The table below covers 8 crystals of space group R3m that contain selenium. Its columns give the band gaps. None of these values was measured. They come from WC calculations in FLEUR. We did not relax the structures with the same method. That step was done with PBE. No calculation is behind the mean atomic mass. You can read it off the formula.

\begin{tabular}{lrr}
\hline
crystal & mean atomic mass (u) & band gap (eV) \\
\hline
ZnPbTeSe & 120 & 0.62 \\
ZnHgSeS & 94 & 0.00 \\
CdSnTeSe & 109 & 0.00 \\
Cd4Te3Se & 114 & 0.18 \\
MnCdSe2 & 81 & 0.00 \\
SnPbTeSe & 133 & 0.16 \\
Zn2TeSe & 84 & 0.35 \\
Hg2TeSe & 152 & 0.00 \\
\hline
\end{tabular}

The mean band gap is 0.32 eV for the 3 crystals that contain zinc. It is 0.07 eV for all the others. In this table, the band gap and the mean atomic mass show no clear relation.

Calculations like these do not tell us whether all of these crystals can be made. Some exist only on paper.